Below are 7 films with (001) faces with their surface energy, work function and density of states near the Fermi level. All values were calculated with r2SCAN+SOC using the unnamed plane-wave code.

```
crystal	crystal structure	film	surface energy (J/m²)	work function (eV)	DOS within 0.2 eV of the Fermi level (states/eV per atom)
Hf2TiCN2(001)	I4/mmm	20.6 Å	1.152	2.3	0.26
ZrN(001)	rock salt	4.6 Å	1.584	2.6	0.46
HfTi4N4(001)	I4/m	8.4 Å	1.620	2.8	0.45
HfC(001)	rock salt	7.0 Å	1.907	3.8	0.14
CaRu4Sn6(001)	I-42m	9.8 Å	1.466	4.7	0.72
Pd(001)	fcc	11.6 Å	1.750	5.1	1.96
Pt(001)	fcc	7.9 Å	2.082	5.6	1.62
```

- The largest work function belongs to Pt(001) and the smallest work function to Hf2TiCN2(001).
- The surface energy and the work function broadly move together: crystals with a higher surface energy generally have a larger work function.
- For HfTi4N4(001) and CaRu4Sn6(001) the order is different: HfTi4N4(001) has the higher surface energy (1.620 J/m² versus 1.466 J/m²), while its work function (2.8 eV) is smaller than that of CaRu4Sn6(001) (4.7 eV).